This table brings together 9 crystals that contain nitrogen and reports their density, mean nearest-neighbour distance and formation energy, which we compute with PBE in VASP.

\begin{tabular}{lrrr}
\hline
crystal & density (g/cm³) & mean nearest-neighbour distance (Å) & formation energy (eV/atom) \\
\hline
YSc2AlIn2N6 (Cm) & 4.84 & 2.0610 & -0.959 \\
Zr2TiN3 (Immm) & 6.63 & 2.2188 & -1.706 \\
Ga2B3P2N3 (Cm) & 4.37 & 1.7303 & -0.300 \\
Ge2SiN4 (Cc) & 4.96 & 1.7925 & -0.310 \\
Hf3NbN4 (C2/c) & 12.39 & 2.2268 & -1.592 \\
TaCrN2 (P-6m2) & 11.13 & 2.1228 & -0.677 \\
Na3Cu3AsN (Pmmm) & 2.68 & 2.2444 & 0.266 \\
KLiSnN2 (P-4m2) & 3.63 & 2.2701 & -0.052 \\
VWN (P4/nmm) & 12.25 & 2.1175 & -0.343 \\
\hline
\end{tabular}

A higher density usually goes with a lower formation energy, although the trend is not strict. VWN and YSc2AlIn2N6 run against this trend: VWN has the higher density (12.25 g/cm³ against 4.84 g/cm³), yet its formation energy is higher, -0.343 eV/atom against -0.959 eV/atom. The density hardly separates Hf3NbN4 from VWN, at 12.39 g/cm³ and 12.25 g/cm³, while the formation energy does, at -1.592 eV/atom and -0.343 eV/atom.

PBE tends to give slightly larger volumes than measurement, so its densities are usually slightly too low.